The table below gives the volume per atom and minimum direct gap of 10 crystals of four elements. All values come from PBEsol calculations carried out in VASP.

```
crystal,volume per atom (Å³),minimum direct gap (eV)
SrLi2SiO4 (P3_121),11.3,4.9
ZrHf2SnO8 (P1),11.6,3.4
Ca2TiSnO6 (I4/m),11.8,3.2
Sc3Al2GaN6 (R3),12.4,2.8
Sr2HfTiO6 (C2/m),12.6,2.7
CuCNO (R3m),11.9,2.0
Y2SnPbO6 (R32),15.0,1.2
Al4GaAs4P (R3m),22.4,1.2
Sc3SbTe5Se (Cm),28.7,0.5
AlIn3SbP3 (R3m),26.1,0.3
```

For the volume per atom, Sc3SbTe5Se marks the upper end of the table at 28.7 Å³, and SrLi2SiO4 marks the lower end at 11.3 Å³. A larger volume per atom tends to go with a smaller minimum direct gap in this table. One exception concerns Sc3Al2GaN6 and CuCNO: Sc3Al2GaN6 has the larger volume per atom, 12.4 Å³ compared with 11.9 Å³, but its minimum direct gap, 2.8 eV, is larger than the 2.0 eV of CuCNO. If we separate the 6 crystals that contain oxygen from the rest, their mean volume per atom is 12.4 Å³, against 22.4 Å³ for the remainder.